**Computed surface energy and mean nearest-neighbour distance of selected films that contain iridium**

For this report I calculated the surface energy and mean nearest-neighbour distance of 14 films that contain iridium, using SevenNet-0 in SevenNet, and the results are gathered in the table below.

\begin{tabular}{lrrrr}
\hline
crystal & crystal structure & film & surface energy (J/m²) & mean nearest-neighbour distance (Å) \\
\hline
IrRu(11-20) & WC type & 4.1 Å & 2.9 & 2.4534 \\
NiIr(110) & P4/mmm & 3.8 Å & 2.0 & 2.5430 \\
Pt4Ir(001) & I4/m & 3.9 Å & 1.9 & 2.6634 \\
Au2PtIr(11-20) & P-6m2 & 4.1 Å & 1.5 & 2.5968 \\
HfCoIrSi2(110) & Cmme & 4.8 Å & 1.5 & 2.3592 \\
Al4CuIr(100) & I422 & 9.1 Å & 1.2 & 2.4935 \\
HfIrSi2(100) & Pmn2\_1 & 6.1 Å & 1.1 & 2.4998 \\
LaIrSi3(100) & I4mm & 4.3 Å & 1.0 & 2.5551 \\
RhIrO4(100) & Cmmm & 9.6 Å & 1.0 & 1.9529 \\
PdIrSi2(100) & Pmn2\_1 & 7.0 Å & 1.0 & 2.3649 \\
IrO2(110) & rutile & 16.0 Å & 0.9 & 1.9706 \\
PtIrSi2(001) & P2\_1/m & 12.1 Å & 0.9 & 2.4104 \\
PtIrO4(100) & P-42\_1m & 4.6 Å & 0.9 & 1.9358 \\
IrMoO5(010) & Amm2 & 9.9 Å & 0.4 & 1.9011 \\
\hline
\end{tabular}

The surface energy ranges from 0.4 J/m² for IrMoO5(010) up to 2.9 J/m² for IrRu(11-20). In most cases a larger mean nearest-neighbour distance goes with a higher surface energy. One exception concerns LaIrSi3(100) and HfCoIrSi2(110). The mean nearest-neighbour distance is larger for LaIrSi3(100) (2.5551 Å) than for HfCoIrSi2(110) (2.3592 Å), while the surface energy of LaIrSi3(100), at 1.0 J/m², is lower than that of HfCoIrSi2(110), at 1.5 J/m². The 4 crystals that contain oxygen have a mean surface energy of 0.8 J/m², whereas the others have a mean of 1.5 J/m².